Results for crystals that contain aluminium: band gap, formation energy and mean nearest-neighbour distance

The band gap, formation energy and mean nearest-neighbour distance of 8 crystals that contain aluminium were computed at the MS0 level with VASP. The table below collects the results.

| crystal | band gap (eV) | formation energy (eV/atom) | mean nearest-neighbour distance (Å) |
|---|---|---|---|
| Al2CuIr (Cmme) | 0.00 | -0.72 | 2.537 |
| Al2CuRu (Cmme) | 0.00 | -0.56 | 2.531 |
| Al2CoCu (Cmme) | 0.00 | -0.43 | 2.475 |
| TaNbAl10Pt4 (Cmmm) | 0.00 | -0.69 | 2.621 |
| AlSe (I4/mmm) | 0.73 | -0.62 | 2.469 |
| AlB2SbP2 (P3m1) | 0.89 | -0.10 | 2.127 |
| Al3SbAsP (Imm2) | 1.57 | -0.52 | 2.476 |
| Al3AsP2 (Imm2) | 2.04 | -0.75 | 2.387 |

As a tendency, the band gap was smaller for crystals with a larger mean nearest-neighbour distance. One exception was Al3SbAsP: its mean nearest-neighbour distance was larger than that of AlSe (2.476 Å against 2.469 Å), yet its band gap was larger (1.57 eV against 0.73 eV). Al2CoCu and Al3SbAsP had nearly the same mean nearest-neighbour distance (2.475 Å and 2.476 Å), but their band gap differed clearly (0.00 eV against 1.57 eV).